Films with (110) faces: density of states near the Fermi level and surface energy

For 11 films with (110) faces, the table gives the density of states near the Fermi level and surface energy obtained from PBEsol calculations in FLEUR.

```
crystal,crystal structure,film,DOS within 0.2 eV of the Fermi level (states/eV per atom),surface energy (J/m²)
RuSi(110),CsCl type,16.5 Å,0.3,1.901
MgAu(110),CsCl type,11.5 Å,0.3,0.979
Al2NiRu(110),P4/mmm,12.6 Å,0.5,2.209
In(110),bcc,15.8 Å,0.5,0.442
Al(110),fcc,8.5 Å,0.5,1.184
TiVN2(110),P4/mmm,10.3 Å,0.7,1.297
Fe(110),bcc,17.7 Å,1.0,2.891
PtIr4(110),I4/m,8.6 Å,1.2,3.382
HfW(110),CsCl type,11.6 Å,1.4,2.317
AlGaRu2(110),P4/mmm,4.2 Å,1.6,2.382
PdRh(110),P4/mmm,7.7 Å,1.8,2.317
```

The highest surface energy in the table belongs to PtIr4(110) (3.382 J/m²), the lowest to In(110) (0.442 J/m²). In general, a higher surface energy goes with a higher density of states near the Fermi level in this table. An exception is PtIr4(110) against PdRh(110): PtIr4(110) has the higher surface energy of the two (3.382 J/m² against 2.317 J/m²), yet its density of states near the Fermi level of 1.2 states/eV per atom is lower than that of PdRh(110) (1.8 states/eV per atom).